### Results for crystals of four elements: density, maximum atomic spin moment, formation energy and mean nearest-neighbour distance

For 10 crystals of four elements, the density, maximum atomic spin moment, formation energy and mean nearest-neighbour distance were calculated with PBE, using VASP, and the results are collected in the table.

| crystal | density (g/cm³) | max. spin moment of an atom (μB) | formation energy (eV/atom) | mean nearest-neighbour distance (Å) |
|---|---|---|---|---|
| V4Co3Ni5Sn4 (P-43m) | 8.7 | 0.05 | -0.0848 | 2.58 |
| TaMnMoP3 (R3) | 8.2 | 1.01 | -0.5938 | 2.41 |
| Mn3Cd2Ni3C2 (P4mm) | 8.2 | 2.26 | 0.0259 | 2.10 |
| Mg2Zn2CoO5 (Imm2) | 5.4 | 2.57 | -1.7158 | 2.13 |
| MnFe4CoNi2 (P4/mmm) | 8.1 | 2.68 | 0.0693 | 2.47 |
| Li2VMn3O8 (C2/m) | 4.2 | 3.05 | -1.9920 | 1.93 |
| BaMnBiAs (I4/mmm) | 6.8 | 3.74 | -0.6085 | 2.97 |
| Li2NbFe3O8 (R-3m) | 4.3 | 3.85 | -1.7394 | 2.00 |
| NbMn2AlS6 (R3) | 3.9 | 3.85 | -0.7684 | 2.41 |
| Na2MnZnBi2 (P-4m2) | 6.2 | 3.90 | -0.1457 | 3.01 |

As a rule, where the density is higher, the formation energy is higher too. The tendency does not hold for V4Co3Ni5Sn4 compared with MnFe4CoNi2. With 8.7 g/cm³ its density is higher than the 8.1 g/cm³ of MnFe4CoNi2, while its formation energy of -0.0848 eV/atom is lower than 0.0693 eV/atom. The density spans from 3.9 g/cm³ for NbMn2AlS6 to 8.7 g/cm³ for V4Co3Ni5Sn4. If only the 3 crystals that contain nickel are taken, the mean density is 8.3 g/cm³. For the crystals that remain it is 5.6 g/cm³.